Here we consider 9 crystals of space group P4mm that contain oxygen and report their band gaps, which were calculated at the LDA level with FLEUR. Before these calculations, the crystal structures had been relaxed with rev-vdW-DF2. Note that the mean atomic mass is determined by the composition, not by the calculations.

| crystal | mean atomic mass (u) | band gap (eV) |
|---|---|---|
| MgSn3O4 | 56 | 1.184 |
| AlSbO3 | 39 | 1.085 |
| GePbO2 | 78 | 0.985 |
| SnPb3O4 | 101 | 0.985 |
| BaSnO2 | 72 | 0.827 |
| SnPbO2 | 89 | 0.689 |
| Mg2CdPbO4 | 54 | 0.226 |
| Zn2CdPbO4 | 64 | 0.000 |
| CuSnO2 | 54 | 0.000 |

Knowing the band gap of a crystal in this set says little about its mean atomic mass.

One should expect band gaps obtained with LDA to be smaller, in most cases, than measured band gaps.